**Shear modulus, Debye temperature and effective hole mass of crystals that contain phosphorus**

We calculate the shear modulus, Debye temperature and effective hole mass of 13 crystals that contain phosphorus with PBE, using VASP, and collect the results in the table below.

| crystal | structure | shear modulus (GPa) | elastic Debye temperature (K) | hole mass (mₑ) |
|---|---|---|---|---|
| KNa2PS4 | I-42m | 9 | 247.2 | 1.75 |
| Cd4P6ICl | C2 | 24 | 261.4 | 0.52 |
| Ca6AsPCl6 | P4/mmm | 26 | 358.3 | 0.44 |
| Al3In3SbAs3P2 | P31m | 31 | 296.8 | 0.14 |
| Ga2In3AsP4 | R3m | 35 | 314.9 | 0.09 |
| Al4SbAs2P | R3m | 38 | 374.1 | 0.26 |
| Al4SbAs2P | Cm | 38 | 375.1 | 0.23 |
| AlInP2 | R3m | 38 | 375.7 | 0.25 |
| Al2InP3 | P3m1 | 41 | 417.3 | 0.30 |
| TiSnP2N6 | Imm2 | 60 | 555.8 | 0.90 |
| Al3GaP2N2 | Pm | 67 | 601.9 | 0.44 |
| Ga6PN5 | P31m | 88 | 560.8 | 0.37 |
| B3P2N | P3m1 | 145 | 1056.5 | 0.36 |

Of all crystals in the table, B3P2N has the highest shear modulus (145 GPa) and KNa2PS4 the lowest (9 GPa). In most cases, a higher Debye temperature goes together with a higher shear modulus.

The tendency does not hold for Ca6AsPCl6 and Al3In3SbAs3P2. With 358.3 K against 296.8 K, Ca6AsPCl6 has the higher Debye temperature, yet its shear modulus (26 GPa) is lower than that of Al3In3SbAs3P2 (31 GPa). The 4 crystals that contain nitrogen have a mean shear modulus of 90 GPa, the others one of 31 GPa.